# The net spin moment per atom and longitudinal speed of sound of crystals of space group R-3m

Using PBEsol in the unnamed plane-wave code, the net spin moment per atom and longitudinal speed of sound were calculated for 10 crystals of space group R-3m, and these values make up the table below.

```
crystal,net moment per atom (μB),longitudinal speed of sound (km/s)
Gd2C,5.09,3.2
BaReF6,0.38,3.7
CoW,0.22,4.9
FeCoRuGe,1.16,5.6
CoNiS2,0.16,5.7
KCrS2,0.75,5.8
NaCrS2,0.75,5.9
AlFe2Sn,0.09,6.2
LiCuO2,0.00,6.7
NiO,0.00,6.8
```

- The longitudinal speed of sound ranges from 3.2 km/s for Gd2C, which has the lowest longitudinal speed of sound, up to 6.8 km/s for NiO, which has the highest longitudinal speed of sound.
- In most cases, the crystals with a larger net spin moment per atom are the ones whose longitudinal speed of sound is lower, so the two properties tend to change in opposite directions.
- An example that breaks the trend is KCrS2, whose net spin moment per atom of 0.75 μB is larger than the 0.22 μB of CoW, but whose longitudinal speed of sound of 5.8 km/s is higher than the 4.9 km/s of CoW.